# Calculated defect formation energy and maximum shift of a host atom for a set of point defects in crystals that contain magnesium

The table lists the defect formation energy and maximum shift of a host atom of 10 point defects in crystals that contain magnesium, calculated at the SevenNet-0 level with SevenNet.

| crystal | crystal structure | defect | defect formation energy (eV) | max. shift of a host atom (Å) |
|---|---|---|---|---|
| MgSb2O6 | P4_2/mnm | Mg vacancy, cell of 35 atoms | 8.945 | 0.06 |
| MgZn2O3 | I-4m2 | Mg vacancy, cell of 29 atoms | 7.932 | 0.29 |
| MgSiN2 | Pna2_1 | Mg interstitial, cell of 33 atoms | 4.922 | 1.58 |
| RbMg4ScAs4 | P2/m | Mg vacancy (7-fold site), cell of 29 atoms | 1.898 | 0.53 |
| MgZnGe2O6 | R3 | Mg interstitial, cell of 41 atoms | 1.733 | 0.52 |
| Mg2Ge | antifluorite | Mg vacancy, cell of 23 atoms | 1.256 | 0.15 |
| MgCdI4 | – | I vacancy (next to 2 Cd and 1 Mg), sheet, cell of 35 atoms | 1.195 | 0.39 |
| MgTe | wurtzite | O interstitial, cell of 37 atoms | -1.029 | 0.78 |
| La2MgIn9 | P-3m1 | La interstitial, cell of 37 atoms | -1.695 | 3.52 |
| Mg4ZnO5 | R-3m | Mg-on-Zn antisite, cell of 40 atoms | -2.792 | 0.03 |

Among the crystals considered, the Mg vacancy in MgSb2O6 has the highest defect formation energy (8.945 eV), while the Mg-on-Zn antisite in Mg4ZnO5 has the lowest (-2.792 eV). Within this table, no clear relation between the maximum shift of a host atom and the defect formation energy is apparent.

The defects considered are neutral. Their energies are given for atoms exchanged with the pure elements.